This page collects 11 crystals of the Cu3Au type together with their Fermi velocity and density of states near the Fermi level, which we calculated with PBEsol using SIESTA. Structure relaxation was done separately with r2SCAN before the calculations shown here. The mean atomic mass is included for reference and is fixed by the formula, not by any calculation.

```
crystal  mean Fermi velocity (×10⁵ m/s)  DOS within 0.2 eV of the Fermi level (states/eV per atom)  mean atomic mass (u)
LuGa3                               8.1                                                       0.38                    96
YGa3                                7.7                                                       0.40                    75
VAg3                                3.6                                                       0.71                    94
Mn3Ge                               1.4                                                       1.14                    59
V3Pt                                2.7                                                       1.56                    87
V3Zn                                2.3                                                       1.62                    55
V3Pd                                2.7                                                       1.65                    65
V3Ag                                2.3                                                       1.67                    65
Ti3Cu                               1.6                                                       1.72                    52
TaAg3                               2.2                                                       1.82                   126
NbAg3                               1.9                                                       2.14                   104
```

NbAg3 shows the highest density of states near the Fermi level in this set, 2.14 states/eV per atom, and LuGa3 the lowest, 0.38 states/eV per atom. The density of states near the Fermi level and the Fermi velocity broadly move in opposite directions here, with a higher density of states near the Fermi level typically paired with a lower Fermi velocity. One exception to this is V3Ag, which has a higher density of states near the Fermi level than Mn3Ge (1.67 states/eV per atom against 1.14 states/eV per atom), yet its Fermi velocity of 2.3 ×10⁵ m/s is higher than the 1.4 ×10⁵ m/s of Mn3Ge. Within the series VAg3 0.71 states/eV per atom, NbAg3 2.14 states/eV per atom, TaAg3 1.82 states/eV per atom, where a single element moves down its group, the density of states near the Fermi level goes up at some steps and down at others.